For 8 point defects in crystals that contain silicon, the following table gives the maximum atomic spin moment and gap between filled and empty levels as calculated with PBE+D3(BJ) in VASP. For the structures, we rely on a prior relaxation with PBEsol.

```
crystal	crystal structure	defect	max. spin moment of an atom (μB)	gap between filled and empty levels (eV)
SiO2	P3_221	16.7% N	0.545	0.67
Si5GeN8	Pm	N vacancy (site 2 of 8), cell of 27 atoms	0.209	0.62
Si3N4	P31c	N vacancy (site 1 of 4), cell of 27 atoms	0.203	0.41
Si3GeO8	C2	B-doped, cell of 24 atoms	0.246	0.19
Si2GeN4	I-42d	B-doped, cell of 28 atoms	0.091	0.00
Si3Ge3N8	Pm	Si vacancy (site 1 of 3), cell of 27 atoms	0.627	0.00
SiGe5N8	Cc	Ge vacancy (site 5 of 5), cell of 27 atoms	0.634	0.00
Mg2SiGeO6	R3	Mg vacancy (site 1 of 2), cell of 39 atoms	0.246	0.00
```

Across the table, the gap between filled and empty levels gives no clear indication of the maximum atomic spin moment.